Listed below are 7 crystals that contain antimony together with their band gaps, as calculated with BLYP in Quantum ESPRESSO 7.5. All structures were first relaxed with PBEsol and then used as they were. The mean atomic mass is included for reference. It comes from the formula, not from the calculations.

```
crystal             mean atomic mass (u)  band gap (eV)
InCo2Sb (P2_1)                      88.6          0.000
Ga2SbAs (R3m)                       84.0          0.000
Ga2SbP (R3m)                        73.0          0.000
Sr2GaSbO6 (P4/mbm)                  46.3          0.866
Li2Co3SbO8 (R-3m)                   31.5          1.032
Al4SbAs3 (Cm)                       56.8          1.103
Al6SbAs4P (Cm)                      51.2          1.597
```

On the whole, the band gap is smaller in crystals whose mean atomic mass is higher, although not in every case. The tendency breaks down for Al4SbAs3 and Sr2GaSbO6: Al4SbAs3 has the higher mean atomic mass of the two (56.8 u against 46.3 u), yet its band gap (1.103 eV) is larger than that of Sr2GaSbO6 (0.866 eV). Averaged over the 3 crystals that contain gallium, the band gap is 0.289 eV, compared with 0.933 eV for the remaining ones.

Calculations of this kind do not tell us whether all of these crystals can be made, and some of them exist only on paper.